## Data on point defects in crystals that contain mercury: outward shift of the neighbours, maximum shift of a host atom and defect formation energy

All outward shift of the neighbours, maximum shift of a host atom and defect formation energy values for the 9 point defects in crystals that contain mercury below were calculated in UPET 0.3.1 at the PET-MAD-S 1.6 level.

| crystal | crystal structure | defect | mean outward shift of neighbours (Å) | max. shift of a host atom (Å) | defect formation energy (eV) |
|---|---|---|---|---|---|
| HgPbTeS | R3m | Pb-on-Hg antisite, cell of 32 atoms | 0.1 | 0.37 | -0.198 |
| Zn3Hg2SeS4 | R3m | Se-on-S antisite (next to 1 Hg and 3 Zn), cell of 30 atoms | 0.1 | 0.09 | 0.102 |
| Cd5HgS6 | P3m1 | Hg-on-Cd antisite (site 3 of 5), cell of 36 atoms | 0.0 | 0.05 | 1.215 |
| Hg2SeS | P3m1 | S vacancy, cell of 35 atoms | -0.1 | 2.01 | 1.290 |
| LaHg | CsCl type | Hg vacancy, cell of 31 atoms | 0.0 | 0.04 | 1.633 |
| ZnHg4Se5 | R3m | Se vacancy (site 3 of 5), cell of 29 atoms | -0.2 | 2.03 | 1.634 |
| Zn4HgAs3 | P4/mmm | As-on-Hg antisite, cell of 32 atoms | -0.3 | 0.60 | 1.695 |
| Zn6CdHgS8 | P3m1 | S vacancy (site 1 of 8), cell of 47 atoms | -0.4 | 0.55 | 2.290 |
| MgHgTeSe | R3m | Se vacancy, cell of 27 atoms | -0.1 | 1.87 | 2.622 |

Of all the crystals in the table, the Se vacancy in MgHgTeSe shows the highest defect formation energy (2.622 eV) and the Pb-on-Hg antisite in HgPbTeS the lowest (-0.198 eV). There is a general tendency for the defect formation energy to be lower in crystals whose outward shift of the neighbours is larger. This is not without exceptions. The Se vacancy in MgHgTeSe, whose outward shift of the neighbours of -0.1 Å is larger than that of the As-on-Hg antisite in Zn4HgAs3 (-0.3 Å), has a defect formation energy of 2.622 eV, which is higher than the 1.695 eV of the As-on-Hg antisite in Zn4HgAs3. The 5 crystals that contain sulfur have a mean defect formation energy of 0.940 eV, while the remaining ones average 1.896 eV.